Crystals of space group P6_3/mmc: elastic constant C12, Young's modulus and elastic constant C13

Calculations with MACE-MPA-0, run in MACE, supplied the elastic constant C12, Young's modulus and elastic constant C13 of the 15 crystals of space group P6_3/mmc collected in the table below.

```json
[
  {"crystal": "Li2AgP", "C12 (GPa)": 65.0, "Young's modulus (GPa)": 63.26, "C13 (GPa)": 13},
  {"crystal": "LuMg2", "C12 (GPa)": 49.8, "Young's modulus (GPa)": 32.78, "C13 (GPa)": 28},
  {"crystal": "Mg3Sn", "C12 (GPa)": 33.7, "Young's modulus (GPa)": 36.50, "C13 (GPa)": 31},
  {"crystal": "GaInS3", "C12 (GPa)": 77.9, "Young's modulus (GPa)": 74.34, "C13 (GPa)": 46},
  {"crystal": "ScInO3", "C12 (GPa)": 144.8, "Young's modulus (GPa)": 147.57, "C13 (GPa)": 81},
  {"crystal": "Zr2InSi", "C12 (GPa)": 70.4, "Young's modulus (GPa)": 111.53, "C13 (GPa)": 82},
  {"crystal": "Ta2Ga", "C12 (GPa)": 204.6, "Young's modulus (GPa)": 187.73, "C13 (GPa)": 96},
  {"crystal": "ThPd3", "C12 (GPa)": 114.7, "Young's modulus (GPa)": 137.37, "C13 (GPa)": 111},
  {"crystal": "Zr4AlN3", "C12 (GPa)": 106.2, "Young's modulus (GPa)": 242.83, "C13 (GPa)": 126},
  {"crystal": "ThPt3", "C12 (GPa)": 155.9, "Young's modulus (GPa)": 150.21, "C13 (GPa)": 128},
  {"crystal": "AlInCu2O5", "C12 (GPa)": 122.8, "Young's modulus (GPa)": 80.76, "C13 (GPa)": 131},
  {"crystal": "Nb3AlC2", "C12 (GPa)": 142.6, "Young's modulus (GPa)": 297.50, "C13 (GPa)": 146},
  {"crystal": "Ta4Al3C6", "C12 (GPa)": 199.3, "Young's modulus (GPa)": 371.81, "C13 (GPa)": 168},
  {"crystal": "GaRu2", "C12 (GPa)": 263.9, "Young's modulus (GPa)": 116.27, "C13 (GPa)": 178},
  {"crystal": "VMo3N4", "C12 (GPa)": 250.6, "Young's modulus (GPa)": 449.93, "C13 (GPa)": 264}
]
```

- Li2AgP has the lowest elastic constant C13 in the table (13 GPa), and VMo3N4 the highest (264 GPa).
- As a rule, crystals with a higher elastic constant C13 here also have a higher elastic constant C12, though the pattern is not without exceptions.
- Not every crystal follows suit. Although Zr4AlN3 exceeds ScInO3 in elastic constant C13, with 126 GPa against 81 GPa, its elastic constant C12 of 106.2 GPa is lower than that of ScInO3, which is 144.8 GPa.